## Calculated substitution energy and distance to the site's neighbours of point defects in crystals that contain indium

The table below gathers 12 point defects in crystals that contain indium and gives their substitution energy and distance to the site's neighbours, all calculated with HSE06 in the unnamed code.

<table>
<tr><th>crystal</th><th>crystal structure</th><th>defect</th><th>substitution energy (eV)</th><th>mean distance to neighbours (Å)</th></tr>
<tr><td>Hf4InN3</td><td>P6_3/mmc</td><td>O-doped, cell of 48 atoms</td><td>-0.435</td><td>2.300</td></tr>
<tr><td>Mg2InPN4</td><td>Pmn2_1</td><td>Hg-doped, cell of 64 atoms</td><td>3.462</td><td>2.318</td></tr>
<tr><td>InNi</td><td>CsCl type</td><td>Al-doped, cell of 32 atoms</td><td>-0.703</td><td>2.563</td></tr>
<tr><td>In2S3</td><td>R-3c</td><td>Ag-doped, cell of 40 atoms</td><td>3.301</td><td>2.598</td></tr>
<tr><td>InRh</td><td>CsCl type</td><td>Ga-doped, cell of 32 atoms</td><td>-0.226</td><td>2.689</td></tr>
<tr><td>InCdAgSe3</td><td>Cm</td><td>Na-doped, cell of 36 atoms</td><td>0.444</td><td>2.776</td></tr>
<tr><td>InCuTe2</td><td>I-42d</td><td>Cd-doped, cell of 32 atoms</td><td>0.695</td><td>2.830</td></tr>
<tr><td>InPd3</td><td>I4/mmm</td><td>Pt-doped, cell of 32 atoms</td><td>0.247</td><td>2.834</td></tr>
<tr><td>Ti2InN</td><td>P6_3/mmc</td><td>Ga-doped, cell of 32 atoms</td><td>-0.437</td><td>2.974</td></tr>
<tr><td>Ti2In5</td><td>P4/mbm</td><td>Nb-doped, cell of 28 atoms</td><td>0.058</td><td>3.012</td></tr>
<tr><td>In2SnBi2</td><td>C2/m</td><td>Tl-doped, cell of 30 atoms</td><td>-0.030</td><td>3.212</td></tr>
<tr><td>MgIn7</td><td>Fm-3m</td><td>Al-doped, cell of 32 atoms</td><td>0.834</td><td>3.294</td></tr>
</table>

No consistent relation between the substitution energy and the distance to the site's neighbours emerges from these values. The defects considered here are neutral, and their energies refer to atoms exchanged with the pure elements.